For 11 crystals of space group I4/mmm that contain carbon, r2SCAN calculations in the unnamed plane-wave code yield the maximum zone-centre phonon frequency without LO shift, lattice parameter a and minimum optical phonon frequency shown in the table.

```
crystal  max. phonon at Γ, no LO shift (cm⁻¹)  a (Å)  min. optical phonon at Γ (cm⁻¹)
ZrHf2C3                                623.13   3.30                              132
Ge2BC2                                1570.63   3.55                             −314
Hf2TiC3                                708.18   3.22                              136
Pt2BC2                                1545.39   3.25                             −318
SrC2                                  1906.87   4.10                              196
CaC2                                  1911.60   3.87                              232
LuC2                                  1666.67   3.56                              321
YC2                                   1680.28   3.68                              328
LaC2                                  1689.49   3.95                              282
Hf2WC3                                 693.69   3.21                              119
Li2YB2C                               1410.03   3.57                              152
```

Crystals with a higher maximum zone-centre phonon frequency without LO shift mostly have a larger lattice parameter a as well. Compare Ge2BC2 and Li2YB2C. The maximum zone-centre phonon frequency without LO shift of Ge2BC2 is higher, 1570.63 cm⁻¹ against 1410.03 cm⁻¹, yet its lattice parameter a of 3.55 Å is smaller than the 3.57 Å of Li2YB2C. At 4.10 Å, the lattice parameter a of SrC2 is the largest in the set. Hf2WC3 has the smallest, 3.21 Å. Negative numbers in the frequency column mark imaginary phonon modes, and an imaginary mode indicates that this form of the structure is not stable.